Here we report calculated distance to the site's neighbours and change in volume per atom for 10 point defects in crystals that contain gallium. All values come from PBE calculations run in VASP.

<table>
<tr><th>crystal</th><th>crystal structure</th><th>defect</th><th>mean distance to neighbours (Å)</th><th>change in volume (%)</th></tr>
<tr><td>Al5Ga2</td><td>R-3m</td><td>20% Pb</td><td>3.2526</td><td>17.82</td></tr>
<tr><td>Ga2AsP</td><td>P3m1</td><td>Se-doped, cell of 36 atoms</td><td>2.5923</td><td>2.08</td></tr>
<tr><td>Ga3AlN4</td><td>Pmc2_1</td><td>Ge-doped, cell of 32 atoms</td><td>1.9355</td><td>1.85</td></tr>
<tr><td>MgGa2P2</td><td>P6_3/mmc</td><td>12.5% Y</td><td>2.8161</td><td>1.28</td></tr>
<tr><td>Ga2InBP4</td><td>P3m1</td><td>Pb-doped, cell of 32 atoms</td><td>2.5971</td><td>0.93</td></tr>
<tr><td>GaInSbP</td><td>Pmm2</td><td>12.5% Te</td><td>2.8371</td><td>0.89</td></tr>
<tr><td>GaInAs2</td><td>P3m1</td><td>Se-doped, cell of 36 atoms</td><td>2.7083</td><td>0.72</td></tr>
<tr><td>Ga2CdO4</td><td>spinel</td><td>Zn-doped, cell of 28 atoms</td><td>2.1158</td><td>0.59</td></tr>
<tr><td>Ga2O3</td><td>R-3c</td><td>Zn-doped, cell of 40 atoms</td><td>2.1010</td><td>0.56</td></tr>
<tr><td>TiAlGa</td><td>I-4m2</td><td>Ni-doped, cell of 24 atoms</td><td>2.7628</td><td>−1.62</td></tr>
</table>

At the top end of the distance to the site's neighbours values sits Al5Ga2 with 20% Pb with 3.2526 Å. At the bottom end is Ge-doped Ga3AlN4 with 1.9355 Å. The distance to the site's neighbours and the change in volume per atom do not appear to be related in any systematic way here.